### Computed density, volume per atom and band gap for crystals of space group P-1

For 11 crystals of space group P-1, we calculated the density, volume per atom and band gap. The calculations used PBE+D3(BJ) and were carried out in the unnamed code.

```
crystal      density (g/cm³)  volume per atom (Å³)  band gap (eV)
S                        2.4                  22.2            0.0
Al                       2.8                  15.9            0.0
CdH4C4N2Cl2              2.4                  14.2            2.0
HgH4C4N2Cl2              3.4                  13.3            2.3
AsPH8C4S2O               2.1                  11.3            3.0
F                        1.7                  18.1            3.2
HgC4F6                   3.5                  15.4            3.6
H2C2O                    1.3                  10.4            3.7
H5C3                     1.1                   7.9            4.6
BH8C2N                   1.0                   7.9            5.4
N                        1.0                  23.4            7.0
```

Look down the table, and a pattern appears. A larger band gap generally goes with a lower density. The tendency does not hold for HgC4F6 and S. Of the two, HgC4F6 has the larger band gap, at 3.6 eV compared with 0.0 eV. But its density of 3.5 g/cm³ is higher than the 2.4 g/cm³ of S.

Band gaps calculated with PBE+D3(BJ) usually come out smaller than measured ones.